Crystals of space group R-3m that contain nickel and their calculated Young's modulus and elastic constant C11

For 9 crystals of space group R-3m that contain nickel, the Young's modulus and elastic constant C11 were calculated with MEAM, using LAMMPS, and are collected in the table that follows.

| crystal | Young's modulus (GPa) | C11 (GPa) |
|---|---|---|
| Fe5Ni | 73.01 | 177 |
| Fe4Ni | 141.64 | 275 |
| NiCu4 | 155.37 | 254 |
| AlNi | 162.12 | 191 |
| Ni3Pd4 | 165.61 | 296 |
| Fe4CoNi2 | 167.95 | 312 |
| Fe2CoNi2 | 186.62 | 312 |
| Ni4Pd | 206.70 | 321 |
| CoNi3 | 242.03 | 344 |

On the whole, crystals with a higher Young's modulus also have a higher elastic constant C11. One exception is AlNi. Its Young's modulus of 162.12 GPa exceeds the 141.64 GPa of Fe4Ni, while its elastic constant C11, at 191 GPa, is lower than that of Fe4Ni, at 275 GPa. Of the crystals in the table, CoNi3 has the highest elastic constant C11, at 344 GPa, and Fe5Ni the lowest, at 177 GPa. For the 3 crystals that contain cobalt, the mean elastic constant C11 amounts to 323 GPa, compared with 252 GPa for the remainder of the table.